This table holds calculated elastic constant C33, bulk modulus and shear modulus for 15 crystals that contain titanium. The method is PET-OMAD-S, and the program is UPET 0.3.1. The column with the mean atomic mass needs no calculation. The formula fixes it.

```
crystal             C33 (GPa)  bulk modulus (GPa)  mean atomic mass (u)  shear modulus (GPa)
Zr2TiNb3 (P-6m2)       225.00               126.2                 84.84                 12.6
TiTa4Mo5 (P4/mmm)      289.26               201.8                125.14                 42.0
ZrTi2Ta2Si5 (R3m)      145.63               131.1                 68.93                 45.5
ZrTi3Ge2 (I4mm)        248.40               121.3                 63.35                 55.2
TiTaAl2 (I4/mmm)       227.60               129.9                 70.70                 71.7
TiAlN2 (I-42d)         251.68               194.4                 25.72                 77.1
TiTaW2Mo4 (P4/mmm)     379.90               238.1                122.54                 80.5
TiTaAl2Ru4 (R-3m)      364.76               218.2                 85.88                113.9
Ti3V3Al2C4 (P3m1)      304.35               171.5                 33.20                123.2
TiNb2N3 (P-3m1)        409.65               288.5                 45.95                135.6
TiMoCN (P4/mmm)        631.40               262.5                 42.46                136.5
HfTiN2 (P-6m2)         520.16               242.9                 63.59                149.1
ZrTiC2 (P-6m2)         408.05               218.9                 40.78                153.0
HfTi2N3 (I4/mmm)       520.41               248.8                 52.71                153.8
Ti2VCN2 (P-3m1)        454.49               278.7                 31.12                165.8
```

The elastic constant C33 ranges from 145.63 GPa for ZrTi2Ta2Si5 up to 631.40 GPa for TiMoCN. Crystals with a higher elastic constant C33 mostly have a higher bulk modulus too. Compare ZrTi3Ge2 and ZrTi2Ta2Si5. The elastic constant C33 of ZrTi3Ge2 is higher, 248.40 GPa against 145.63 GPa, but its bulk modulus is lower: 121.3 GPa against 131.1 GPa. ZrTi3Ge2 and TiAlN2 have nearly the same elastic constant C33, 248.40 GPa and 251.68 GPa, but clearly different bulk moduli: 121.3 GPa against 194.4 GPa. Split the table: 6 crystals contain nitrogen. Their mean elastic constant C33 is 464.63 GPa, against 288.11 GPa for the rest.